**Point defects in crystals that contain nitrogen: calculated gap between filled and empty levels and maximum atomic spin moment**

Below are 10 point defects in crystals that contain nitrogen. Their gap between filled and empty levels and maximum atomic spin moment come from LDA calculations carried out in Quantum ESPRESSO 7.5. The geometries come from an earlier relaxation with PBE.

<table>
<tr><th>crystal</th><th>crystal structure</th><th>defect</th><th>gap between filled and empty levels (eV)</th><th>max. spin moment of an atom (μB)</th></tr>
<tr><td>GaAlN2</td><td>P3m1</td><td>Ga interstitial, cell of 37 atoms</td><td>0.07</td><td>0.055</td></tr>
<tr><td>AlB2N3</td><td>Cm</td><td>N vacancy (next to 2 B), cell of 29 atoms</td><td>0.28</td><td>0.069</td></tr>
<tr><td>ScAl2Ga3N6</td><td>P31m</td><td>16.7% Pb</td><td>0.00</td><td>0.143</td></tr>
<tr><td>LiSi2N3</td><td>Cmc2_1</td><td>Sb-doped, cell of 36 atoms</td><td>0.16</td><td>0.231</td></tr>
<tr><td>AlN</td><td>P6_3/mmc</td><td>C-doped, cell of 32 atoms</td><td>0.00</td><td>0.259</td></tr>
<tr><td>Si2GeN4</td><td>Pm</td><td>6.25% C</td><td>0.09</td><td>0.366</td></tr>
<tr><td>YScAl4N6</td><td>Cm</td><td>5.56% C</td><td>0.22</td><td>0.369</td></tr>
<tr><td>Si3N4</td><td>I-43d</td><td>Si vacancy, cell of 27 atoms</td><td>0.00</td><td>0.409</td></tr>
<tr><td>YAl3Ga2N6</td><td>Cm</td><td>Al vacancy (site 3 of 3), cell of 35 atoms</td><td>0.02</td><td>0.468</td></tr>
<tr><td>SiGeN2O</td><td>Cm</td><td>Si vacancy, cell of 29 atoms</td><td>0.17</td><td>0.586</td></tr>
</table>

Si2GeN4 with 6.25% C and YScAl4N6 with 5.56% C have nearly the same maximum atomic spin moment, 0.366 μB and 0.369 μB, but clearly different gaps between filled and empty levels, 0.09 eV and 0.22 eV. Sorting the crystals by maximum atomic spin moment gives no clear pattern in their gap between filled and empty levels. A mean gap between filled and empty levels of 0.03 eV holds for the 3 crystals that contain gallium, against 0.13 eV for the rest.